Computed maximum atomic spin moment and band gap on the k-point mesh for crystals of space group P4_2/mnm

Here are the maximum atomic spin moment and band gap on the k-point mesh I calculated for 13 crystals of space group P4_2/mnm, using r2SCAN as implemented in VASP. The geometries come from an earlier relaxation with PBE+U, not from these calculations. A gap below 0.1 eV counts as zero.

| crystal | max. spin moment of an atom (μB) | gap on the k-point mesh (eV) |
|---|---|---|
| Mn2HgF6 | 4.6 | 0.87 |
| Rb2Mn6O7 | 4.5 | 0.68 |
| Fe2TeO6 | 4.1 | 1.46 |
| Mn2TeO6 | 3.8 | 0.00 |
| Cs4K2Fe2O5 | 3.5 | 1.66 |
| Mn2PtO6 | 3.0 | 0.00 |
| CrCu2F6 | 2.9 | 0.00 |
| K4Na2Co2O5 | 2.5 | 1.01 |
| CoAg3O3 | 1.8 | 0.00 |
| Rb2K4Ni2O5 | 1.4 | 1.06 |
| Rb2Na4Ni2O5 | 1.4 | 0.96 |
| V2SeO6 | 1.1 | 0.00 |
| Li2VF6 | 1.0 | 0.84 |

As far as this table goes, the maximum atomic spin moment shows no clear dependence on the band gap on the k-point mesh.